# Crystals of space group P-6m2: densities of states near the Fermi level

The table lists densities of states near the Fermi level for 9 crystals of space group P-6m2, calculated at the LAK level with VASP. Before these calculations, each structure was relaxed with PBEsol. Mean atomic masses are taken from the formulas rather than computed.

```
crystal     DOS within 0.2 eV of the Fermi level (states/eV per atom)  mean atomic mass (u)
La2Ni2I                                                          0.90                   104
Mn3Pt2W3                                                         0.81                   138
ScTiInC                                                          0.52                    55
HfVN2                                                            0.43                    64
Hf2W2CN3                                                         0.43                    97
Sc2CuSnN4                                                        0.39                    41
CsLaTi2Se6                                                       0.29                    84
Ag3Au3Sb2                                                        0.28                   145
TaNb3N4                                                          0.04                    64
```

The density of states near the Fermi level is highest for La2Ni2I, at 0.90 states/eV per atom, and lowest for TaNb3N4, at 0.04 states/eV per atom. The density of states near the Fermi level appears unrelated to the mean atomic mass within this set. Averaged over the 4 crystals that contain nitrogen, the density of states near the Fermi level is 0.32 states/eV per atom. The remaining crystals average 0.56 states/eV per atom.